For 6 films that contain palladium, the work function and density of states near the Fermi level were calculated with RPBE, using SIESTA 5.4.2, and are listed below. All calculations start from structures relaxed earlier with PBEsol.

```
crystal        crystal structure    film  work function (eV)  DOS within 0.2 eV of the Fermi level (states/eV per atom)
CoNiPd(11-20)               P3m1   3.9 Å               4.146                                                        1.4
PdIr(10-11)                 R-3m   9.4 Å               4.755                                                        1.3
PdIrGe(100)               P4/nmm   5.7 Å               4.569                                                        0.7
MnFePdSi(110)              F-43m   8.2 Å               4.272                                                        0.6
PdPtSi2(010)              Pmc2_1  18.0 Å               4.447                                                        0.4
PdPtSiGe(001)             P2_1/m  12.2 Å               4.276                                                        0.3
```

No consistent trend connects the work function with the density of states near the Fermi level here. Of all entries, PdIr(10-11) has the largest work function (4.755 eV) and CoNiPd(11-20) the smallest work function (4.146 eV).